### Table of defect formation energy and maximum shift of a host atom for tellurium interstitials

UPET 0.3.1 calculations with PET-OMat-S supplied the defect formation energy and maximum shift of a host atom of the 7 tellurium interstitials tabulated below.

| crystal | crystal structure | defect | defect formation energy (eV) | max. shift of a host atom (Å) |
|---|---|---|---|---|
| PtTe2 | Pa-3 | Te interstitial, cell of 25 atoms | 3.554 | 2.1 |
| BaTe | CsCl type | Te interstitial, cell of 33 atoms | 3.857 | 0.8 |
| LaSbTe | P4/nmm | Te interstitial, cell of 25 atoms | 3.773 | 0.7 |
| Zn3TeSeS | P3m1 | Te interstitial, cell of 37 atoms | 2.394 | 1.6 |
| Ba2ZrTe2S2 | I4/mmm | Te interstitial, cell of 36 atoms | 1.338 | 1.4 |
| PbTe | rock salt | Te interstitial, cell of 33 atoms | 1.878 | 1.3 |
| FeTe2 | Pnnm | Te interstitial, cell of 25 atoms | 5.670 | 2.4 |

Between the Te interstitial in LaSbTe, at 0.7 Å, and the Te interstitial in FeTe2, at 2.4 Å, lie all other maximum shifts of a host atom of the table. Across these crystals, maximum shifts of a host atom and defect formation energies vary without evident connection.